Calculated formation energy, band gap, lattice parameter a and lattice parameter b, crystals of space group P2

For 11 crystals of space group P2 I ran SCAN calculations in VASP 6.6.1. The table gives the resulting formation energy, band gap, lattice parameter a and lattice parameter b. Whether each of these crystals can be made is open. Calculations of this kind do not answer it, and some crystals are purely theoretical.

| crystal | formation energy (eV/atom) | band gap (eV) | a (Å) | b (Å) |
|---|---|---|---|---|
| LuYTa2O8 | -3.584 | 4.53 | 5.07 | 5.4052 |
| LaLuTa2O8 | -3.544 | 4.48 | 5.17 | 5.5842 |
| LuTa2AlO8 | -3.346 | 4.18 | 4.73 | 5.6362 |
| SiGePbO6 | -1.703 | 1.85 | 5.42 | 6.0017 |
| HfSiGeO6 | -2.767 | 4.95 | 5.32 | 6.0853 |
| ZrSiGeO6 | -2.735 | 5.03 | 5.32 | 6.1292 |
| TiTaVSi6 | -0.455 | 0.00 | 4.66 | 6.4570 |
| ZrTaVSi6 | -0.412 | 0.00 | 4.75 | 6.5564 |
| ZrTaMoSi6 | -0.421 | 0.00 | 4.78 | 6.5690 |
| ZrTaNbSi6 | -0.477 | 0.00 | 4.83 | 6.6507 |
| ZrTiTaSi6 | -0.463 | 0.00 | 4.81 | 6.6535 |

The band gap and the formation energy tend to move in opposite directions here. Compare ZrSiGeO6 and LaLuTa2O8. The band gap of ZrSiGeO6 is larger (5.03 eV against 4.48 eV), but its formation energy, -2.735 eV/atom, is higher than that of LaLuTa2O8, -3.544 eV/atom.